This brief covers 14 crystals of space group I-4m2. For each, it gives transverse speed of sound, minimum optical phonon frequency and volume per atom. The values come from MACE-MPA-0 calculations run in MACE 0.3.16.

<table>
<tr><th>crystal</th><th>transverse speed of sound (km/s)</th><th>min. optical phonon at Γ (cm⁻¹)</th><th>volume per atom (Å³)</th></tr>
<tr><td>Mg3Hg2Se5</td><td>1.754</td><td>15.4</td><td>28.7</td></tr>
<tr><td>GaIn4Sb5</td><td>1.850</td><td>36.8</td><td>34.8</td></tr>
<tr><td>Al3Ga4BiAs6</td><td>2.359</td><td>37.7</td><td>24.8</td></tr>
<tr><td>Mg3Te2S</td><td>2.124</td><td>48.7</td><td>30.5</td></tr>
<tr><td>AlIn2As3</td><td>2.220</td><td>56.5</td><td>27.4</td></tr>
<tr><td>SmGa2FeNi</td><td>1.752</td><td>60.0</td><td>17.3</td></tr>
<tr><td>Zn2CuO3</td><td>2.170</td><td>87.3</td><td>12.3</td></tr>
<tr><td>Al4GaP5</td><td>4.050</td><td>87.7</td><td>20.7</td></tr>
<tr><td>TaSi2SbO8</td><td>3.379</td><td>98.6</td><td>11.6</td></tr>
<tr><td>ZrNiRuSi2</td><td>3.468</td><td>122.5</td><td>14.7</td></tr>
<tr><td>HfNbGe2O8</td><td>3.493</td><td>123.8</td><td>11.7</td></tr>
<tr><td>HfGeO4</td><td>3.012</td><td>126.7</td><td>12.6</td></tr>
<tr><td>LuTaSi2O8</td><td>3.822</td><td>137.1</td><td>11.1</td></tr>
<tr><td>HfNbSi2O8</td><td>3.936</td><td>144.4</td><td>11.0</td></tr>
</table>

The largest volume per atom belongs to GaIn4Sb5, at 34.8 Å³. The smallest belongs to HfNbSi2O8, at 11.0 Å³. Sorting by volume per atom roughly reverses the order by minimum optical phonon frequency. The crystals with a larger volume per atom mostly show a lower minimum optical phonon frequency. HfGeO4 and TaSi2SbO8 form an exception. HfGeO4 has a larger volume per atom (12.6 Å³ against 11.6 Å³). Its minimum optical phonon frequency is higher all the same (126.7 cm⁻¹ against 98.6 cm⁻¹). Another departure involves ZrNiRuSi2 and Zn2CuO3. With 14.7 Å³, ZrNiRuSi2 exceeds the 12.3 Å³ of Zn2CuO3 in volume per atom. The minimum optical phonon frequency of ZrNiRuSi2 still does not follow. At 122.5 cm⁻¹, it is higher than the 87.3 cm⁻¹ of Zn2CuO3. A mean volume per atom of 11.7 Å³ holds for the 6 crystals that contain oxygen. The remaining ones average 24.9 Å³.